## Band gap and effective electron mass across crystals of space group R3m that contain sulfur

Listed are 7 crystals of space group R3m that contain sulfur with their band gap and effective electron mass, as calculated with rev-vdW-DF2 in CP2K. Calculations of this kind do not show whether all of these crystals can be made, and some exist only on paper.

```
crystal	band gap (eV)	electron mass (mₑ)
ZnPb3Se3S	0.8	0.527
Ge4SnTe4S	0.6	0.267
Ge4Se3S	0.3	0.254
LiCSN	4.2	1.264
WS2	1.0	0.564
Ge4SeS3	0.4	0.375
AuCSN	0.9	0.488
```

The band gap ranges from 0.3 eV for Ge4Se3S to 4.2 eV for LiCSN. In most cases, the band gap increases as the effective electron mass does.

ZnPb3Se3S departs from this. Its effective electron mass is larger than that of AuCSN (0.527 mₑ against 0.488 mₑ), yet its band gap is smaller (0.8 eV against 0.9 eV). The 3 crystals that contain germanium have a mean band gap of 0.4 eV, the others one of 1.7 eV.